### Calculated band gap and effective electron mass for crystals of space group Cm

This table collects calculated band gap and effective electron mass for 6 crystals of space group Cm. The method throughout is LDA, and the program is GPAW. All structures were first relaxed with PBEsol. Only then were the listed properties calculated, with a different method. The mean atomic mass listed here follows from the formula alone and is not an output of the calculations.

\begin{tabular}{lrrr}
\hline
crystal & band gap (eV) & electron mass (mₑ) & mean atomic mass (u) \\
\hline
Zn2CdSn3O6 & 1.118 & 0.20 & 57.94 \\
Al3Ga2InP6 & 1.333 & 0.24 & 43.42 \\
AlInO3 & 2.001 & 0.26 & 37.96 \\
Al4GaInN6 & 2.498 & 0.27 & 31.38 \\
ZrWMoO8 & 2.716 & 0.83 & 45.36 \\
ScAlGa2O6 & 3.326 & 0.35 & 30.74 \\
\hline
\end{tabular}

Of the crystals listed, ZrWMoO8 has the largest effective electron mass, at 0.83 mₑ, and Zn2CdSn3O6 has the smallest effective electron mass, at 0.20 mₑ. Broadly, the band gap follows the effective electron mass: a larger effective electron mass mostly goes with a larger band gap.

One exception is ZrWMoO8. Its effective electron mass is larger than that of ScAlGa2O6 (0.83 mₑ against 0.35 mₑ), yet its band gap is smaller (2.716 eV against 3.326 eV). For the 3 crystals that contain indium, the mean effective electron mass comes to 0.26 mₑ. The remaining crystals give a mean of 0.46 mₑ.